### Table of minimum direct gap and surface energy for films that contain germanium

For 9 films that contain germanium the calculated minimum direct gap and surface energy are given below. The calculations used r2SCAN+D3(BJ) and were run in the unnamed plane-wave code.

```
crystal          crystal structure    film  minimum direct gap (eV)  surface energy (J/m²)
SiGeSnN4(010)               P2_1/m   7.8 Å                    0.480                  2.192
ZnGeO3(10-11)                  R-3   8.2 Å                    2.425                  1.776
Ga2SiGeO7(010)                  Cm  12.2 Å                    3.086                  1.698
SiGeO4(010)                   Cmmm  15.3 Å                    3.165                  1.546
MgGeN2(11-20)                 P3m1   8.1 Å                    1.185                  1.484
ThGeO4(100)               I4_1/amd  10.9 Å                    4.399                  1.005
Zn2GeSnAs4(100)                I-4   5.7 Å                    0.234                  0.957
Ag2HgGeSe4(100)              I-42m   8.8 Å                    0.711                  0.593
Ag2GeTeS2(010)                Imm2  11.9 Å                    0.547                  0.414
```

Across these crystals, the surface energy does not follow the minimum direct gap in any obvious way. ThGeO4(100) has the largest minimum direct gap here, at 4.399 eV, and Zn2GeSnAs4(100) the smallest, at 0.234 eV.